## Calculated defect formation energy and maximum shift of a host atom of nitrogen interstitials

Values of defect formation energy and maximum shift of a host atom were computed with MACE-MPA-0 in MACE for 14 nitrogen interstitials. They are listed below.

```
crystal    crystal structure                            defect  defect formation energy (eV)  max. shift of a host atom (Å)
SiGeSnN4                  Pm  N interstitial, cell of 29 atoms                         2.112                           2.18
Ti2CN                   Pmm2  N interstitial, cell of 33 atoms                         0.236                           1.14
ZrHfTi2N4              I-4m2  N interstitial, cell of 33 atoms                         2.441                           0.62
MgSiN2                 I-42d  N interstitial, cell of 33 atoms                         3.642                           0.60
ScAlInN3                P3m1  N interstitial, cell of 25 atoms                         2.644                           0.58
Sc3InN4                 Cmmm  N interstitial, cell of 33 atoms                         3.255                           0.56
NbC                rock salt  N interstitial, cell of 33 atoms                         3.089                           0.37
Cu3Ge               P6_3/mmc  N interstitial, cell of 25 atoms                         2.070                           0.37
TiCoGe                 P-62m  N interstitial, cell of 28 atoms                         0.665                           0.30
Zr4HfN5                 I4/m  N interstitial, cell of 31 atoms                         3.273                           0.28
ZrNbC2                  R-3m  N interstitial, cell of 29 atoms                         2.639                           0.19
ZnAl6                   R-3m  N interstitial, cell of 29 atoms                        -1.128                           0.15
ScPt3             Cu3Au type  N interstitial, cell of 33 atoms                         2.225                           0.10
Sc2MnPt9              P4/mmm  N interstitial, cell of 25 atoms                         2.075                           0.10
```

The values show no clear connection between defect formation energy and maximum shift of a host atom. The N interstitial in SiGeSnN4 and the N interstitial in Sc2MnPt9 differ little in defect formation energy (2.112 eV against 2.075 eV) but clearly in maximum shift of a host atom (2.18 Å against 0.10 Å).